The table lists the work function and density of states near the Fermi level of 10 films with (100) faces that contain molybdenum, calculated with r2SCAN in VASP. Structural relaxation preceded the calculations and was done with PBEsol.

```
crystal         crystal structure    film  work function (eV)  DOS within 0.2 eV of the Fermi level (states/eV per atom)
NbMo2(100)                   Fmmm   7.9 Å                3.96                                                       0.94
NbMo(100)                    P2/m   6.5 Å                3.76                                                       1.07
GaMoAs(100)                  I4mm   4.9 Å                4.70                                                       0.48
W2Mo3(100)                   C2/m  10.5 Å                4.09                                                       0.73
W3Mo2Si10(100)               C2/m   8.3 Å                4.51                                                       0.40
Ta2WMo2(100)                 C2/m   6.5 Å                3.99                                                       1.11
NbWMoSi6(100)                Fmm2   9.1 Å                4.10                                                       0.51
TaMo(100)                    Cmmm   8.0 Å                3.86                                                       1.04
Mo2AsP(100)                Pmn2_1   8.2 Å                4.40                                                       0.72
WMo2(100)                    Fmmm   6.3 Å                3.93                                                       1.12
```

- Sorted by density of states near the Fermi level, the crystals fall roughly into the reverse order by work function. A higher density of states near the Fermi level usually comes with a smaller work function.
- The tendency does not hold for Ta2WMo2(100) and TaMo(100). The density of states near the Fermi level of Ta2WMo2(100), 1.11 states/eV per atom, is higher than that of TaMo(100), 1.04 states/eV per atom, but its work function, 3.99 eV, is larger than the 3.86 eV of TaMo(100).
- The density of states near the Fermi level ranges from 0.40 states/eV per atom for W3Mo2Si10(100) to 1.12 states/eV per atom for WMo2(100).